Table of transverse speed of sound, shear modulus and maximum zone-centre phonon frequency without LO shift for crystals that contain palladium

For 6 crystals that contain palladium, the transverse speed of sound, shear modulus and maximum zone-centre phonon frequency without LO shift listed here were obtained from calculations with EAM, carried out in LAMMPS.

| crystal | structure | transverse speed of sound (km/s) | shear modulus (GPa) | max. phonon at Γ, no LO shift (cm⁻¹) |
|---|---|---|---|---|
| CoCuAu2Pd2 | Pm | 1.774 | 43.6 | 219.3 |
| Fe2CoPd | P2/m | 2.241 | 46.6 | 277.1 |
| CoNi3Pd4 | R3m | 2.273 | 53.7 | 271.4 |
| Ni3Pd | I4/mmm | 2.474 | 59.7 | 280.1 |
| Co2Ni4PdPt | Pmmm | 2.303 | 60.8 | 282.2 |
| Co2PdPt | Pmmm | 2.220 | 66.2 | 255.7 |

The values of transverse speed of sound lie between 1.774 km/s, found for CoCuAu2Pd2, and 2.474 km/s, found for Ni3Pd. A tendency is apparent: the maximum zone-centre phonon frequency without LO shift is mostly higher in those crystals where the transverse speed of sound is higher. Compare CoNi3Pd4 and Fe2CoPd: the transverse speed of sound is higher for CoNi3Pd4 (2.273 km/s against 2.241 km/s), whereas the maximum zone-centre phonon frequency without LO shift of CoNi3Pd4 is lower (271.4 cm⁻¹ against 277.1 cm⁻¹). This does not follow the tendency. A mean transverse speed of sound of 2.350 km/s is found for the 3 crystals that contain nickel, and one of 2.078 km/s for all other crystals in the table.